## Selenium-doped crystals: substitution energy and change in volume per atom

The substitution energy and change in volume per atom shown here were calculated for 8 selenium-doped crystals with VASP 6.6.1 at the PBEsol level.

```
crystal	crystal structure	defect	substitution energy (eV)	change in volume (%)
TaNb5As3P3	C2	Se-doped, cell of 36 atoms	0.471	0.588
NbP	I4_1md	Se-doped, cell of 36 atoms	0.484	0.638
B3AsN2	P3m1	Se-doped, cell of 24 atoms	0.932	0.228
Si3Bi2O9	P6_3/m	Se-doped, cell of 28 atoms	4.825	8.179
HfTaN2	P-6m2	Se-doped, cell of 36 atoms	5.834	3.785
C	diamond	Se-doped, cell of 54 atoms	13.770	4.334
Sb4AsPS4	Cm	Se-doped, cell of 30 atoms	0.083	0.764
Hg2TeS	R3m	Se-doped, cell of 28 atoms	-0.245	-1.391
```

Se-doped C has the highest substitution energy in the table (13.770 eV), and Se-doped Hg2TeS has the lowest substitution energy (-0.245 eV). Most crystals with a larger change in volume per atom also have a higher substitution energy, with some exceptions.

Se-doped Sb4AsPS4 and Se-doped B3AsN2 go against this. Se-doped Sb4AsPS4 has the larger change in volume per atom (0.764 % against 0.228 %), yet its substitution energy, 0.083 eV, is lower than that of Se-doped B3AsN2, 0.932 eV. The 3 crystals that contain phosphorus have a mean substitution energy of 0.346 eV, the others one of 5.023 eV.

Defect energies are given for neutral defects, with atoms exchanged with the pure elements.